Memo on density of states near the Fermi level and Fermi velocity of crystals of two elements

I ran PBE calculations in FLEUR for 12 crystals of two elements and collected their density of states near the Fermi level and Fermi velocity in the table below. Before these calculations, all structures had been relaxed with LDA. I derived the mean atomic mass from each formula. It is not an output of the calculations.

```
crystal     structure  DOS within 0.2 eV of the Fermi level (states/eV per atom)  mean Fermi velocity (×10⁵ m/s)  mean atomic mass (u)
Na2H        CdI2 type                                                        0.2                            7.72                 15.66
ZnAg3            Cmmm                                                        0.2                           11.43                 97.25
ZnCu             R-3m                                                        0.3                           11.38                 64.46
AlNi             R-3m                                                        0.4                            6.55                 42.84
Al2Ru    antifluorite                                                        0.4                            7.84                 51.68
AlNi        CsCl type                                                        0.4                            7.47                 42.84
TiCu          WC type                                                        1.0                            3.05                 55.71
VO          rock salt                                                        1.1                            4.63                 33.47
NbO2         fluorite                                                        1.1                            2.00                 41.63
MnFe3           P-6m2                                                        1.1                            3.30                 55.62
PtRh             R-3m                                                        1.6                            4.47                149.00
Ce3In      Cu3Au type                                                        3.0                            1.40                133.80
```

Of all entries, ZnAg3 shows the highest Fermi velocity (11.43 ×10⁵ m/s), while Ce3In shows the lowest Fermi velocity (1.40 ×10⁵ m/s). Sorting the table by density of states near the Fermi level puts most crystals in roughly the reverse order by Fermi velocity, so a higher density of states near the Fermi level usually means a lower Fermi velocity. Not every crystal fits. Compared with TiCu, VO has a higher density of states near the Fermi level (1.1 states/eV per atom versus 1.0 states/eV per atom) but a higher Fermi velocity (4.63 ×10⁵ m/s versus 3.05 ×10⁵ m/s).